# Elastic constant C33 and volume per atom of crystals of three elements

We calculated the elastic constant C33 and volume per atom of 11 crystals of three elements with SevenNet-l3i5+D3(BJ), using SevenNet 0.13.0. The results are collected in the table.

<table>
<tr><th>crystal</th><th>structure</th><th>C33 (GPa)</th><th>volume per atom (Å³)</th></tr>
<tr><td>RbTlO</td><td>P4/nmm</td><td>33</td><td>31.9</td></tr>
<tr><td>Li3AgH4</td><td>R-3m</td><td>73</td><td>8.6</td></tr>
<tr><td>ZrGeO4</td><td>I4_1/amd</td><td>416</td><td>12.0</td></tr>
<tr><td>Mg2PBr</td><td>R3m</td><td>61</td><td>26.0</td></tr>
<tr><td>Ga2CS</td><td>R3m</td><td>205</td><td>15.7</td></tr>
<tr><td>Li2BiCl5</td><td>I4/m</td><td>77</td><td>23.9</td></tr>
<tr><td>YAl3O6</td><td>R3</td><td>294</td><td>9.7</td></tr>
<tr><td>NaSbSe2</td><td>R-3m</td><td>56</td><td>24.9</td></tr>
<tr><td>MgZn5O6</td><td>R3</td><td>186</td><td>12.1</td></tr>
<tr><td>Zn2PCl</td><td>P3m1</td><td>36</td><td>22.5</td></tr>
<tr><td>Cs3CdCl5</td><td>I4/mcm</td><td>19</td><td>35.7</td></tr>
</table>

The highest elastic constant C33 in the table was found for ZrGeO4, at 416 GPa. The lowest elastic constant C33 was that of Cs3CdCl5, at 19 GPa. There was a general trend in the table for the elastic constant C33 to be lower when the volume per atom was larger.

The trend did not hold for Ga2CS and Li3AgH4: Ga2CS had the larger volume per atom (15.7 Å³, against 8.6 Å³ for Li3AgH4), but its elastic constant C33, 205 GPa, was higher than that of Li3AgH4, 73 GPa. Mg2PBr and Zn2PCl also went against the trend: Mg2PBr had the larger volume per atom (26.0 Å³ against 22.5 Å³), yet its elastic constant C33 was higher than that of Zn2PCl (61 GPa against 36 GPa). Although their volumes per atom were close, 12.0 Å³ for ZrGeO4 and 12.1 Å³ for MgZn5O6, the elastic constant C33 differed clearly: 416 GPa against 186 GPa. Taking only the 4 crystals that contain oxygen gave a mean elastic constant C33 of 232 GPa. The other crystals averaged 75 GPa.